# The calculated density, mean nearest-neighbour distance and minimum optical phonon frequency of a set of crystals of space group P4/mmm that contain aluminium

What follows is a set of 12 crystals of space group P4/mmm that contain aluminium, with the density, mean nearest-neighbour distance and minimum optical phonon frequency of each worked out by calculation with SevenNet-l3i5 in SevenNet.

```json
[
  {"crystal": "MgAlHC", "density (g/cm³)": 2.785, "mean nearest-neighbour distance (Å)": 2.0866, "min. optical phonon at Γ (cm⁻¹)": -585.9},
  {"crystal": "VAl", "density (g/cm³)": 4.521, "mean nearest-neighbour distance (Å)": 2.7221, "min. optical phonon at Γ (cm⁻¹)": 236.3},
  {"crystal": "TiNbAl5Co", "density (g/cm³)": 4.547, "mean nearest-neighbour distance (Å)": 2.7149, "min. optical phonon at Γ (cm⁻¹)": -33.2},
  {"crystal": "TiAl5CoMo", "density (g/cm³)": 4.750, "mean nearest-neighbour distance (Å)": 2.6587, "min. optical phonon at Γ (cm⁻¹)": -42.8},
  {"crystal": "Sr2MnAlO6", "density (g/cm³)": 5.115, "mean nearest-neighbour distance (Å)": 2.0811, "min. optical phonon at Γ (cm⁻¹)": 109.0},
  {"crystal": "BaTiAl2O6", "density (g/cm³)": 5.318, "mean nearest-neighbour distance (Å)": 1.9905, "min. optical phonon at Γ (cm⁻¹)": -376.9},
  {"crystal": "NbAl", "density (g/cm³)": 5.908, "mean nearest-neighbour distance (Å)": 2.8700, "min. optical phonon at Γ (cm⁻¹)": 254.8},
  {"crystal": "La2YAlO6", "density (g/cm³)": 5.950, "mean nearest-neighbour distance (Å)": 2.1240, "min. optical phonon at Γ (cm⁻¹)": -258.9},
  {"crystal": "TaAlGe2O6", "density (g/cm³)": 6.308, "mean nearest-neighbour distance (Å)": 2.0316, "min. optical phonon at Γ (cm⁻¹)": -305.9},
  {"crystal": "Al5Cu3Ru2", "density (g/cm³)": 6.547, "mean nearest-neighbour distance (Å)": 2.5531, "min. optical phonon at Γ (cm⁻¹)": 59.5},
  {"crystal": "TiAl2PbO6", "density (g/cm³)": 6.652, "mean nearest-neighbour distance (Å)": 1.9765, "min. optical phonon at Γ (cm⁻¹)": -376.8},
  {"crystal": "NbAlCo2", "density (g/cm³)": 7.582, "mean nearest-neighbour distance (Å)": 2.5160, "min. optical phonon at Γ (cm⁻¹)": 119.9}
]
```

On the whole, crystals with a higher minimum optical phonon frequency also have a larger mean nearest-neighbour distance, though the rule is not strict. One pair that breaks the pattern is Sr2MnAlO6 and TiAl5CoMo. Although Sr2MnAlO6 has a higher minimum optical phonon frequency (109.0 cm⁻¹, compared with -42.8 cm⁻¹ for TiAl5CoMo), its mean nearest-neighbour distance is smaller (2.0811 Å, compared with 2.6587 Å). The same thing happens with NbAlCo2 and TiNbAl5Co, whose minimum optical phonon frequencies are 119.9 cm⁻¹ and -33.2 cm⁻¹ respectively. Despite the higher minimum optical phonon frequency, NbAlCo2 ends up with a mean nearest-neighbour distance of 2.5160 Å, which is smaller than the 2.7149 Å of TiNbAl5Co. The mean nearest-neighbour distance spans the range from 1.9765 Å for TiAl2PbO6 to 2.8700 Å for NbAl.

Some of the phonon frequencies in the table are listed as negative. These are imaginary frequencies, and they show that the structure is not stable as it stands.